### Calculated defect formation energy, maximum shift of a host atom and outward shift of the neighbours of zinc vacancies in crystals that contain oxygen

The following table summarises the defect formation energy, maximum shift of a host atom and outward shift of the neighbours obtained so far for 13 zinc vacancies in crystals that contain oxygen. Every value comes from a calculation with PBEsol, run in VASP.

```
crystal     crystal structure                                                                 defect  defect formation energy (eV)  max. shift of a host atom (Å)  mean outward shift of neighbours (Å)
Mg3Zn3Se5O                 R3                             Zn vacancy (site 2 of 3), cell of 23 atoms                          3.20                           0.44                                  0.44
MgZn5O6                  P3m1                             Zn vacancy (site 2 of 5), cell of 35 atoms                          5.49                           0.49                                  0.31
Zn5CdO6                    R3                             Zn vacancy (site 1 of 3), cell of 23 atoms                          5.49                           0.51                                  0.25
Mg2Zn3O5                  R3m                             Zn vacancy (site 3 of 3), cell of 29 atoms                          5.67                           0.26                                  0.23
MgZn2O3                  P31m                             Zn vacancy (site 2 of 2), cell of 35 atoms                          6.09                           0.19                                  0.18
MgZnO2                   P3m1                             Zn vacancy (site 2 of 2), cell of 31 atoms                          5.71                           0.23                                  0.17
V2ZnO6                     C2                                           Zn vacancy, cell of 35 atoms                          6.36                           0.59                                  0.16
ZnSnO3                    R32                                           Zn vacancy, cell of 39 atoms                          5.82                           0.20                                  0.13
ZnN2O6                   Pa-3                                           Zn vacancy, cell of 35 atoms                          5.40                           0.15                                  0.12
ZnBe3O4                 I-42m  Zn vacancy, +0.5% biaxial strain in the (001) plane, cell of 31 atoms                          5.11                           0.13                                  0.12
Mg2ZnCdO4                R-3m                                           Zn vacancy, cell of 31 atoms                          5.35                           0.11                                  0.10
Mg4ZnO5                  R-3m                                           Zn vacancy, cell of 39 atoms                          5.46                           0.10                                  0.08
Ba2ZnWO6                Fm-3m                                           Zn vacancy, cell of 39 atoms                          6.00                           0.07                                  0.04
```

As the outward shift of the neighbours becomes larger, the maximum shift of a host atom generally becomes larger as well, though a few crystals may depart from this pattern. The comparison between the Zn vacancy in Mg3Zn3Se5O and the Zn vacancy in V2ZnO6 runs the other way. Although the outward shift of the neighbours of the Zn vacancy in Mg3Zn3Se5O is larger, at 0.44 Å against 0.16 Å, its maximum shift of a host atom is smaller, at 0.44 Å against 0.59 Å. The largest maximum shift of a host atom in the table belongs to the Zn vacancy in V2ZnO6 (0.59 Å), and the smallest to the Zn vacancy in Ba2ZnWO6 (0.07 Å). The defect energies are for neutral defects, taking the pure elements as the reservoir for the atoms that are added or removed.